**Point defects in crystals that contain chromium: maximum shift of a host atom and maximum atomic spin moment**

Calculated maximum shift of a host atom and maximum atomic spin moment for 11 point defects in crystals that contain chromium. Method: PBEsol. Code: unnamed code.

| crystal | crystal structure | defect | max. shift of a host atom (Å) | max. spin moment of an atom (μB) |
|---|---|---|---|---|
| Zn3CrAs2Cl2 | Cmm2 | As-on-Zn antisite (site 1 of 2), cell of 32 atoms | 0.72 | 3.081 |
| LiCr3O8 | Pnnm | O vacancy (site 1 of 3), cell of 47 atoms | 0.62 | 2.074 |
| CrAg2O2 | P-3m1 | O vacancy, cell of 34 atoms | 0.49 | 2.295 |
| MnCr2O4 | spinel | O vacancy (site 2 of 2), cell of 27 atoms | 0.28 | 3.788 |
| MnCrO4 | Cmmm | O vacancy (next to 1 Cr and 2 Mn), cell of 23 atoms | 0.27 | 2.275 |
| Cr2FeS4 | spinel | Cr vacancy, cell of 27 atoms | 0.16 | 2.793 |
| CrAl | P4/nmm | Cr vacancy, cell of 31 atoms | 0.13 | 0.304 |
| CrW3C2N2 | Fmm2 | W vacancy (next to 4 C and 2 N), −2.4% biaxial strain in the (001) plane, cell of 23 atoms | 0.10 | 0.666 |
| Cr2FeO4 | spinel | Fe vacancy, cell of 27 atoms | 0.09 | 3.239 |
| Nb3CrS6 | P6_322 | Cr vacancy, cell of 39 atoms | 0.06 | 2.438 |
| CrAu7 | Fm-3m | Au vacancy (next to 12 Au), cell of 31 atoms | 0.06 | 3.709 |

Sorting by maximum shift of a host atom says little about maximum atomic spin moment here.